Using VASP 6.6.1 at the rVV10 level, the volume per atom, minimum direct gap and density were computed for 14 crystals that contain scandium, and the table below reports them. While the other values are calculated, the mean atomic mass is simply obtained from the chemical formula.

| crystal | volume per atom (Å³) | mean atomic mass (u) | minimum direct gap (eV) | density (g/cm³) |
|---|---|---|---|---|
| Sc2CCl2 (P-3m1) | 18.286 | 34.56 | 1.120 | 3.14 |
| ScAl3N4 (P-43m) | 11.713 | 22.74 | 3.699 | 3.22 |
| Sc2AlN3 (R3) | 12.831 | 26.49 | 2.417 | 3.43 |
| Sc2Ge2Se2S3 (P3m1) | 22.563 | 54.37 | 0.976 | 4.00 |
| ScAlN2 (P4/mmm) | 10.344 | 24.99 | 0.788 | 4.01 |
| Sc2Ge2O5 (P-3m1) | 13.351 | 35.02 | 1.155 | 4.36 |
| ScPbAsI2 (P-6m2) | 41.248 | 116.18 | 0.836 | 4.68 |
| ScAl2In2N5 (R3m) | 13.731 | 39.86 | 0.937 | 4.82 |
| ScZnGaO4 (R3m) | 11.804 | 34.87 | 2.059 | 4.90 |
| Sc4GeTe7 (P-3m1) | 30.472 | 95.47 | 1.034 | 5.20 |
| Sc2Ge2Te5 (P-3m1) | 29.900 | 97.02 | 0.850 | 5.39 |
| Sc2GeSb2Te7 (P3m1) | 31.762 | 108.27 | 0.525 | 5.66 |
| ScGe2SbTe5 (P3m1) | 30.669 | 105.55 | 0.469 | 5.71 |
| ScGaIn2O6 (P-6m2) | 12.768 | 44.03 | 1.592 | 5.73 |

The two properties tend to move together: where the mean atomic mass is higher, the volume per atom is usually larger too. A counterexample appears with ScGaIn2O6 and Sc2CCl2: with 44.03 u against 34.56 u, ScGaIn2O6 has the higher mean atomic mass, and still its volume per atom is smaller, at 12.768 Å³ compared with 18.286 Å³. Of the crystals in the table, ScPbAsI2 has the largest volume per atom, at 41.248 Å³, and ScAlN2 the smallest volume per atom, at 10.344 Å³.